### Calculated densities of states near the Fermi level for crystals that contain nitrogen

I calculated the densities of states near the Fermi level of 9 crystals that contain nitrogen with LDA in ABINIT, and the table below lists the results. I used structures relaxed with PBEsol as input for these calculations. The mean atomic mass is determined by the formula and is not a computed result.

```
crystal    structure  DOS within 0.2 eV of the Fermi level (states/eV per atom)  mean atomic mass (u)
TaN          WC type                                                       0.04                  97.5
HfSnNO           R3m                                                       0.12                  81.8
ZrHf2C2N        I4mm                                                       0.21                  81.0
Zr2Hf2CN3        R3m                                                       0.28                  74.2
TiN        NiAs type                                                       0.35                  30.9
ZrHfMoN3        Imm2                                                       0.39                  67.9
TaVN2          P-3m1                                                       0.42                  65.0
HfTi3N2         Amm2                                                       0.48                  58.4
TiVN2          P-3m1                                                       0.79                  31.7
```

Of all entries, TiVN2 comes out with the highest density of states near the Fermi level (0.79 states/eV per atom), while TaN has the lowest (0.04 states/eV per atom). On the whole, the density of states near the Fermi level is lower where the mean atomic mass is higher. TaVN2 does not fit this: its mean atomic mass is higher than that of TiN (65.0 u against 30.9 u), yet its density of states near the Fermi level is higher (0.42 states/eV per atom against 0.35 states/eV per atom). Mean density of states near the Fermi level: 0.54 states/eV per atom over the 3 crystals that contain titanium, 0.24 states/eV per atom over the rest.